The table covers 11 films that contain indium. Its columns give the minimum direct gap and ionisation energy. Every value comes from a calculation with LDA in SIESTA. All structures had first been relaxed with PBE.

| crystal | crystal structure | film | minimum direct gap (eV) | ionisation energy (eV) |
|---|---|---|---|---|
| ScInO3(11-20) | R3c | 10.9 Å | 1.9 | 6.821 |
| In3As2P(11-20) | P3m1 | 4.3 Å | 1.8 | 5.383 |
| InGaZnO4(11-20) | R3m | 6.7 Å | 1.6 | 6.691 |
| In2Ge2O7(110) | C2/m | 10.6 Å | 1.4 | 7.566 |
| Al2InN3(11-20) | P3m1 | 9.8 Å | 1.2 | 5.453 |
| GaIn2As3(11-20) | P3m1 | 6.4 Å | 0.8 | 5.141 |
| InAlN2(11-20) | P3m1 | 5.0 Å | 0.6 | 5.293 |
| GaIn2N3(100) | Cmc2_1 | 10.4 Å | 0.5 | 5.425 |
| Sc2AlInN4(010) | C2/m | 6.4 Å | 0.5 | 4.045 |
| Ga3InSb4(11-20) | R3m | 11.2 Å | 0.4 | 4.627 |
| AlIn2N3(100) | Cmc2_1 | 5.1 Å | 0.3 | 4.953 |

For In2Ge2O7(110), the ionisation energy is 7.566 eV. No other crystal here reaches that. At the other end stands Sc2AlInN4(010), with 4.045 eV. Crystals with a higher ionisation energy mostly have a larger minimum direct gap as well. GaIn2N3(100) and GaIn2As3(11-20) break the tendency. With 5.425 eV, the ionisation energy of GaIn2N3(100) is higher than the 5.141 eV of GaIn2As3(11-20). Its minimum direct gap, 0.5 eV, is smaller than the 0.8 eV of GaIn2As3(11-20). Split the table in two. The 3 crystals that contain oxygen average 7.026 eV in ionisation energy. The others average 5.040 eV. With 5.453 eV and 5.425 eV, the ionisation energy of Al2InN3(11-20) and GaIn2N3(100) is nearly the same. The minimum direct gap of Al2InN3(11-20) is 1.2 eV, that of GaIn2N3(100) is 0.5 eV.